Computed densities of states near the Fermi level of crystals of three elements

The table lists densities of states near the Fermi level for 9 crystals of three elements, calculated at the optB88-vdW level with CP2K 2026.2. Before these calculations, all structures had been relaxed with PBE+D3(BJ). Unlike the other columns, the mean atomic mass follows directly from the formula.

| crystal | structure | mean atomic mass (u) | DOS within 0.2 eV of the Fermi level (states/eV per atom) |
|---|---|---|---|
| Pd3TeSe5 | P3m1 | 94 | 0.4 |
| NbSeS | R3m | 68 | 0.9 |
| Sn3TeSe5 | P3m1 | 98 | 0.2 |
| Ta2PdSe6 | C2/m | 105 | 0.1 |
| Re2SeS3 | R3m | 91 | 0.8 |
| Pt3Se5S | P3m1 | 112 | 0.2 |
| YNbSe4 | P2/m | 83 | 0.2 |
| TaTeS | P-6m2 | 114 | 1.1 |
| Pt2TeS | R3m | 137 | 0.5 |

Among these crystals, the highest density of states near the Fermi level belongs to TaTeS and the lowest density of states near the Fermi level to Ta2PdSe6. In this set, densities of states near the Fermi level and mean atomic masses vary without any clear connection. The 5 crystals that contain sulfur have a mean density of states near the Fermi level of 0.7 states/eV per atom, the others one of 0.2 states/eV per atom.